The density, volume per atom and formation energy of crystals of space group Pmm2

Using VASP at the PBE level, the density, volume per atom and formation energy were worked out for 12 crystals of space group Pmm2, as the table shows. The column of mean atomic masses derived from the formulas, not from the calculations.

| crystal | density (g/cm³) | volume per atom (Å³) | formation energy (eV/atom) | mean atomic mass (u) |
|---|---|---|---|---|
| ZnCdHg2SeS3 | 6.09 | 25.72 | −0.4039 | 94.27 |
| BaSrHf2O6 | 7.76 | 14.50 | −3.3785 | 67.79 |
| TiTaSiGe | 8.50 | 16.09 | −0.3197 | 82.38 |
| Mn2CrCo | 8.51 | 10.77 | 0.0511 | 55.20 |
| ZrNi6Mo | 8.92 | 12.54 | −0.2694 | 67.42 |
| AgRh3B4 | 8.96 | 10.65 | 0.0083 | 57.48 |
| Cu5Ag7Sn3Sb | 9.11 | 17.67 | 0.0548 | 96.92 |
| GaCu6Bi | 9.31 | 14.71 | 0.0625 | 82.50 |
| Ag12Sn3Sb | 9.42 | 19.52 | −0.0142 | 110.77 |
| FeAg3 | 9.53 | 16.54 | 0.2909 | 94.86 |
| TaNbNi6 | 10.51 | 12.37 | −0.3372 | 78.25 |
| Nb2WMo | 11.44 | 16.89 | −0.0715 | 116.40 |

Crystals with a higher mean atomic mass mostly had a larger volume per atom as well. Not every pair followed this tendency. Nb2WMo had the higher mean atomic mass (116.40 u against 94.27 u for ZnCdHg2SeS3), yet its volume per atom was smaller: 16.89 Å³ against 25.72 Å³. ZnCdHg2SeS3 and FeAg3 had nearly the same mean atomic mass, 94.27 u and 94.86 u, but clearly different volumes per atom: 25.72 Å³ and 16.54 Å³.

Whether every one of these crystals could be made was not something the calculations could answer. Some were known only on paper.